For this screening we calculated the density and volume per atom of 9 crystals of space group Pmmm using PBE as implemented in the unnamed code, and the results are collected in the table. The mean atomic mass in the table is not a calculated result but follows directly from each formula. Volumes from PBE tend to be a little larger than measured ones, which makes the densities slightly too low.

```
crystal  density (g/cm³)  mean atomic mass (u)  volume per atom (Å³)
Be                  1.51                   9.0                   9.9
S                   2.12                  32.1                  25.1
Na4HF3              2.35                  18.7                  13.2
TiC2                2.47                  24.0                  16.1
InH3                3.07                  29.5                  15.9
BaBr                3.70                 108.6                  48.7
Be2Cd2S             4.17                  55.0                  21.9
Zn2SbO3             4.62                  50.1                  18.0
Cd                  6.83                 112.4                  27.3
```

The density spans from 1.51 g/cm³ for Be up to 6.83 g/cm³ for Cd. Sorting the table by mean atomic mass shows that the density mostly increases along with it, in the sense that a higher mean atomic mass tends to go with a higher density.

Compare S with TiC2: the mean atomic mass is higher for S (32.1 u against 24.0 u), while the density is lower (2.12 g/cm³ against 2.47 g/cm³). Why is S less dense than TiC2 when its atoms are heavier? Each atom takes up more room (25.1 Å³ against 16.1 Å³), and that outweighs the extra mass.